Calculated density of states near the Fermi level and mean nearest-neighbour distance of crystals of two elements

The density of states near the Fermi level and mean nearest-neighbour distance of 12 crystals of two elements were computed with PBE in Quantum ESPRESSO. The table collects the results.

```
crystal,structure,DOS within 0.2 eV of the Fermi level (states/eV per atom),mean nearest-neighbour distance (Å)
Fe7Co,Cmmm,0.85,2.456
NiAs,NiAs type,0.59,2.460
MoP,NiAs type,0.44,2.462
Co2Pd,CdI2 type,0.88,2.496
NiCu6,C2/m,0.43,2.529
VSi,Amm2,0.56,2.531
TaSi,Cmmm,0.42,2.596
GaS,rock salt,0.44,2.635
PtBi2,CdI2 type,0.63,2.794
PtBi2,P31m,0.41,2.823
NiAg7,Cmmm,0.38,2.847
MgCd,Pmma,0.34,3.076
```

Of all entries, Co2Pd has the highest density of states near the Fermi level (0.88 states/eV per atom). MgCd has the lowest (0.34 states/eV per atom). The density of states near the Fermi level tends to fall as the mean nearest-neighbour distance rises. PtBi2 (CdI2 type) and NiCu6 go against this tendency. The mean nearest-neighbour distance of PtBi2 (CdI2 type) is larger (2.794 Å against 2.529 Å), yet its density of states near the Fermi level is higher (0.63 states/eV per atom against 0.43 states/eV per atom). Although Fe7Co and MoP have similar mean nearest-neighbour distances, 2.456 Å and 2.462 Å, their densities of states near the Fermi level of 0.85 states/eV per atom and 0.44 states/eV per atom are clearly different.